# Crystals that contain carbon: minimum optical phonon frequency, volume per atom and formation energy

Here we look at 8 crystals that contain carbon. Their minimum optical phonon frequency, volume per atom and formation energy were calculated with SevenNet-l3i5, using SevenNet 0.13.0, and are given in the table. Unlike the other columns, the mean atomic mass is taken from the formula and not from the calculations.

<table>
<tr><th>crystal</th><th>min. optical phonon at Γ (cm⁻¹)</th><th>volume per atom (Å³)</th><th>mean atomic mass (u)</th><th>formation energy (eV/atom)</th></tr>
<tr><td>HfSi2CN2 (P3m1)</td><td>-191.91</td><td>11.0</td><td>45.8</td><td>-0.4298</td></tr>
<tr><td>Zr6B5C (C2/m)</td><td>157.84</td><td>14.5</td><td>51.1</td><td>-0.4736</td></tr>
<tr><td>TiWC (P3m1)</td><td>190.33</td><td>12.6</td><td>81.2</td><td>-0.4998</td></tr>
<tr><td>Hf4V2C3N3 (Pm)</td><td>92.25</td><td>11.1</td><td>74.5</td><td>-1.1609</td></tr>
<tr><td>BaB3C5 (Amm2)</td><td>84.83</td><td>14.0</td><td>25.5</td><td>-0.0333</td></tr>
<tr><td>Ge2BC2 (I4/mmm)</td><td>-387.93</td><td>11.2</td><td>36.0</td><td>0.8190</td></tr>
<tr><td>Ta2V3C5 (P-6m2)</td><td>57.20</td><td>10.1</td><td>57.5</td><td>-0.2223</td></tr>
<tr><td>Nb2CN (Pmm2)</td><td>145.62</td><td>11.5</td><td>53.0</td><td>-0.7489</td></tr>
</table>

When we compare the formation energy with the minimum optical phonon frequency, we see that a higher formation energy usually comes with a lower minimum optical phonon frequency. Zr6B5C and Hf4V2C3N3 depart from this pattern. The formation energy is higher for Zr6B5C (-0.4736 eV/atom) than for Hf4V2C3N3 (-1.1609 eV/atom), yet the minimum optical phonon frequency of Zr6B5C, at 157.84 cm⁻¹, is higher than the 92.25 cm⁻¹ found for Hf4V2C3N3. Some frequencies in the table are negative. That is the usual way of listing imaginary frequencies, and it tells us the structure is not stable in this form.